Net spin moment per atom and density of states near the Fermi level in a set of single layers that contain tellurium

The net spin moment per atom and density of states near the Fermi level shown below were not measured but calculated, with PBEsol in VASP 6.6.1, for 8 single layers that contain tellurium.

| crystal | net moment per atom (μB) | DOS within 0.2 eV of the Fermi level (states/eV per atom) |
|---|---|---|
| Mn2P2Te3S3 | 0.856 | 0.369 |
| Cr2PTe2 | 0.703 | 0.409 |
| CoBiSbTe4 | 0.146 | 0.446 |
| NbVTe4 | 0.281 | 0.595 |
| TiVTe4 | 0.193 | 0.598 |
| V2Te3S | 0.241 | 0.674 |
| NiBiSbTe4 | 0.000 | 0.717 |
| NiTe | 0.085 | 1.015 |

- There is a clear inverse trend between the net spin moment per atom and the density of states near the Fermi level. On the whole, the crystals with a larger net spin moment per atom show a lower density of states near the Fermi level.
- We should not expect the rule to hold for every pair. For V2Te3S and CoBiSbTe4, the net spin moment per atom values are 0.241 μB and 0.146 μB, so V2Te3S has the larger one, but the density of states near the Fermi level values are 0.674 states/eV per atom and 0.446 states/eV per atom, and the density of states near the Fermi level of V2Te3S is higher.
- Of all the crystals listed, NiTe has the highest density of states near the Fermi level (1.015 states/eV per atom) and Mn2P2Te3S3 the lowest (0.369 states/eV per atom).